Here we summarize PBE calculations in SIESTA of the maximum atomic spin moment, work function and density of states near the Fermi level for 10 films that contain iron. We took the structures as relaxed with PBEsol and did not relax them again.

| crystal | crystal structure | film | max. spin moment of an atom (μB) | work function (eV) | DOS within 0.2 eV of the Fermi level (states/eV per atom) |
|---|---|---|---|---|---|
| Fe3Ni(111) | Cu3Au type | 8.0 Å | 2.7 | 4.7 | 1.12 |
| FeCo2Pt(110) | Pmmm | 6.3 Å | 2.9 | 4.8 | 1.09 |
| Fe2NiPt(110) | Pmmm | 4.2 Å | 3.0 | 4.8 | 1.08 |
| FeCo(010) | – | 8 Å, Fe at the surface | 2.9 | 4.7 | 0.87 |
| AlFe2Co(110) | P4/mmm | 3.8 Å | 2.5 | 4.3 | 0.84 |
| FePt2Mo(110) | P4/mmm | 7.7 Å | 3.1 | 4.5 | 0.83 |
| TlFeNiS2(100) | I-4m2 | 3.7 Å | 2.3 | 4.6 | 0.79 |
| ZnFeNi2(110) | Pmmm | 6.1 Å | 2.9 | 4.5 | 0.72 |
| Fe2CoO3(001) | I4/mmm | 19.0 Å | 3.7 | 3.7 | 0.69 |
| RbFe2Bi2(101) | I4/mmm | 10.5 Å | 2.7 | 2.6 | 0.56 |

On the whole, a higher density of states near the Fermi level goes with a larger work function, but not in every case. The trend does not hold for Fe3Ni(111) and Fe2NiPt(110). With 1.12 states/eV per atom against 1.08 states/eV per atom, Fe3Ni(111) has the higher density of states near the Fermi level, and still its work function, at 4.7 eV, is smaller than that of Fe2NiPt(110), at 4.8 eV.